# Young's modulus, density and bulk modulus of crystals that contain silicon

For this part of the report we calculated the Young's modulus, density and bulk modulus of 16 crystals that contain silicon using PET-OMat-S in UPET 0.3.1, and the results are collected in the table. The mean atomic mass column is simply worked out from each formula. These results do not tell us if all the crystals can be made in practice. Some of them have only been described on paper.

| crystal | Young's modulus (GPa) | mean atomic mass (u) | density (g/cm³) | bulk modulus (GPa) |
|---|---|---|---|---|
| KNaSi7 (P3m1) | 45 | 28.74 | 2.4 | 34.2 |
| SiGe3Sn6 (Pm) | 65 | 95.82 | 5.1 | 41.9 |
| Ag6WSiO8 (R3) | 32 | 61.70 | 6.4 | 47.5 |
| Mg3ZnSi2 (Pn-3m) | 94 | 32.41 | 2.6 | 57.9 |
| Si21GeSn2 (Cm) | 130 | 37.49 | 2.9 | 78.7 |
| Si11Sn (R3) | 132 | 35.64 | 2.8 | 79.9 |
| Si13Ge (R3m) | 143 | 31.27 | 2.5 | 84.7 |
| LiFe6SiGe3 (R3m) | 161 | 53.45 | 7.0 | 130.7 |
| TiVSi4 (Amm2) | 209 | 35.19 | 4.3 | 141.9 |
| HfVSiC (P4/mmm) | 181 | 67.38 | 7.8 | 145.7 |
| Ni2PtRu2Si10 (R3m) | 90 | 53.03 | 6.0 | 147.8 |
| CoNiPtSi3 (R3m) | 50 | 66.16 | 7.9 | 148.2 |
| HfNbSi (Ima2) | 230 | 99.83 | 9.5 | 157.5 |
| CoNiSiGe (P4mm) | 121 | 54.59 | 7.4 | 164.4 |
| Mo3Si3C5 (Cm) | 261 | 39.29 | 6.2 | 200.4 |
| Si3Ge2SnN8 (C2) | 268 | 32.88 | 4.8 | 200.4 |

Most of the time, the crystals whose Young's modulus is higher are also the ones whose bulk modulus is higher. This does not hold for Si11Sn and CoNiPtSi3, though: the Young's modulus of Si11Sn is higher (132 GPa compared with 50 GPa), yet its bulk modulus is lower than that of CoNiPtSi3 (79.9 GPa compared with 148.2 GPa). Si3Ge2SnN8 comes out with the highest Young's modulus in the table, 268 GPa, while Ag6WSiO8 has the lowest, 32 GPa.